Table: band gap and volume per atom for crystals that contain oxygen

Here I collect 18 crystals that contain oxygen together with their band gap and volume per atom. All values come from my own PBEsol calculations in the unnamed code.

```
crystal              band gap (eV)  volume per atom (Å³)
Ca2Ti2S5O (Fmm2)               0.0                  18.0
GdBi2ClO4 (P4/mmm)             0.8                  16.6
Ag2O (antifluorite)            0.0                  15.1
CaO (rock salt)                3.5                  13.5
CdHgO2 (P4/nmm)                0.0                  13.5
SrSnO3 (I4/mcm)                1.9                  13.2
TiSnO3 (P4mm)                  0.9                  13.0
PbTiO3 (P4mm)                  1.7                  12.7
SnO2 (rutile)                  0.9                  12.2
CeSnO4 (P4/nmm)                0.8                  12.1
Na3LiC2O6 (P-6m2)              3.1                  12.1
NaLiCO3 (P6_3/mmc)             3.1                  11.9
ZrTiO4 (Pmmm)                  1.9                  11.6
ZrHfO4 (Pmmn)                  4.2                  11.0
BaZrAl2O6 (R32)                3.1                  10.7
HfO2 (fluorite)                3.7                  10.7
LiTaO3 (R3c)                   3.8                  10.5
ZrAl2PbO6 (R32)                2.1                  10.4
```

At one end of the range in volume per atom stands Ca2Ti2S5O with 18.0 Å³, at the other ZrAl2PbO6 with 10.4 Å³. On the whole, crystals with a larger band gap have a smaller volume per atom, though the rule is not strict. Not every pair fits. For CaO and CeSnO4 the band gap is 3.5 eV and 0.8 eV, the volume per atom 13.5 Å³ and 12.1 Å³, so CaO has the larger volume per atom in spite of its larger band gap. The 4 crystals that contain zirconium have a mean volume per atom of 10.9 Å³, the others one of 13.2 Å³.